Calculated band gap and effective electron mass of crystals that contain sulfur

We calculate the band gap and effective electron mass of 7 crystals that contain sulfur with PBE in VASP 6.6.1, and the following table reports the results. We take the crystal structures from relaxations carried out beforehand with r2SCAN. The formula of each crystal fixes its mean atomic mass, so this column is not a computed result.

```
crystal     structure  band gap (eV)  mean atomic mass (u)  electron mass (mₑ)
Hf2Sn2SeS7         Cm           0.30                  74.8               0.203
CsInMoS4        F-43m           1.00                  67.4               0.956
CsAgMoS4        F-43m           1.85                  66.4               1.512
ZnAg2SnS4      Pmn2_1           0.44                  66.0               0.110
CsCuMoS4        F-43m           1.56                  60.1               1.154
CsLiMoS4        F-43m           1.59                  52.0               2.975
Li5PS4Cl2        Amm2           2.80                  22.1               1.262
```

- Among these crystals, Li5PS4Cl2 has the largest band gap, 2.80 eV, and Hf2Sn2SeS7 the smallest, 0.30 eV.
- The table shows a general tendency for the band gap to rise as the effective electron mass rises.
- One exception concerns CsLiMoS4 and Li5PS4Cl2: CsLiMoS4 has the larger effective electron mass, 2.975 mₑ compared with 1.262 mₑ, but its band gap, 1.59 eV, is smaller than the 2.80 eV of Li5PS4Cl2.